### A table of band gap and shear modulus for crystals that contain cadmium

For 9 crystals that contain cadmium, the band gap and shear modulus were calculated with PBEsol in the unnamed code, and the table gathers the results. One column stands apart: the mean atomic mass follows from the composition, not from the calculations.

```
crystal,structure,band gap (eV),shear modulus (GPa),mean atomic mass (u)
In4CdSb4S,R3m,0.00,19.6,109.1
Zn2CdCu,P4/mmm,0.00,25.1,76.7
Cd3Ni,Cu3Au type,0.00,31.2,99.0
GdCd,CsCl type,0.00,22.7,134.8
Zn3CdO4,Amm2,0.28,27.0,46.6
CdSnSe2,R3m,0.52,13.4,97.3
ZnCdSe2,R3m,0.63,20.4,83.9
MgCdS2,P-3m1,1.36,28.2,50.2
CdSO4,Pmn2_1,3.27,26.4,34.7
```

A higher mean atomic mass generally goes with a smaller band gap here, although individual crystals may not follow it. One pair that goes against it is CdSnSe2 and Zn2CdCu. Although CdSnSe2 has the higher mean atomic mass, 97.3 u compared with 76.7 u, its band gap of 0.52 eV is larger than the 0.00 eV of Zn2CdCu. The 3 crystals that contain sulfur have a mean band gap of 1.54 eV, against 0.24 eV for the rest.